### Crystals of space group P4/mmm: densities of states near the Fermi level

Below are 9 crystals of space group P4/mmm. The columns give their densities of states near the Fermi level. These values come from PW91 calculations in FLEUR. A separate relaxation with PBEsol gave the crystal structures. The mean atomic mass does not come from the calculations. The formula fixes it.

```
crystal    mean atomic mass (u)  DOS within 0.2 eV of the Fermi level (states/eV per atom)
MnFe3                        56                                                       1.00
Ti2RhRu                      75                                                       0.79
FePt                        125                                                       0.63
FeNi                         57                                                       0.62
Zn3Ni2Cu                     63                                                       0.35
NbSnPb2O6                    72                                                       0.34
OsTcO6                       48                                                       0.29
NaP                          27                                                       0.27
CaCuO2                       34                                                       0.17
```

The mean atomic mass mostly grows with the density of states near the Fermi level. A few crystals may break this pattern. An exception: MnFe3 has a density of states near the Fermi level of 1.00 states/eV per atom, above the 0.34 states/eV per atom of NbSnPb2O6. Its mean atomic mass, 56 u, is lower than the 72 u of NbSnPb2O6. The density of states near the Fermi level hardly differs between FePt and FeNi. It is 0.63 states/eV per atom and 0.62 states/eV per atom. The mean atomic mass is clearly different, at 125 u and 57 u. Among the crystals here, 3 contain iron. For these, the density of states near the Fermi level averages 0.75 states/eV per atom. For all others it averages 0.37 states/eV per atom. Of all crystals here, MnFe3 has the highest density of states near the Fermi level. Its value is 1.00 states/eV per atom. The lowest density of states near the Fermi level is that of CaCuO2, at 0.17 states/eV per atom.